## Calculated density, band gap and volume per atom for crystals that contain magnesium

This table collects calculated density, band gap and volume per atom for 10 crystals that contain magnesium. The method throughout is PBE+D3(BJ), and the program is VASP. The mean atomic mass needs no calculation of this kind, since it is fixed by the formula of each crystal.

| crystal | structure | density (g/cm³) | band gap (eV) | volume per atom (Å³) | mean atomic mass (u) |
|---|---|---|---|---|---|
| MgHgI4 | P-4m2 | 5.091 | 1.8 | 39.822 | 122.08 |
| MgIn2Se4 | spinel | 5.239 | 0.9 | 25.803 | 81.40 |
| MgCd3Se2S2 | Amm2 | 4.644 | 1.2 | 26.085 | 72.95 |
| MgCd2Sn3O6 | P4mm | 5.956 | 0.4 | 16.293 | 58.44 |
| MgZnIN | R3m | 5.744 | 0.0 | 16.666 | 57.65 |
| MgSn3O4 | Cm | 5.835 | 1.2 | 15.809 | 55.55 |
| Mg3SeS2 | P-3m1 | 3.324 | 2.0 | 17.986 | 36.00 |
| Mg5ZnO6 | P-4m2 | 2.686 | 2.5 | 14.577 | 23.57 |
| MgSiN2 | Pna2_1 | 3.159 | 4.2 | 10.566 | 20.10 |
| Mg2SiO4 | spinel | 3.545 | 5.0 | 9.416 | 20.10 |

As a rule, crystals with a higher density have a smaller band gap, though the tendency is not strict. Compare Mg2SiO4 with Mg5ZnO6: the density of Mg2SiO4 is higher (3.545 g/cm³ against 2.686 g/cm³), while its band gap is larger (5.0 eV against 2.5 eV). This runs against the tendency. The largest band gap in the table belongs to Mg2SiO4 (5.0 eV). The smallest band gap belongs to MgZnIN (0.0 eV).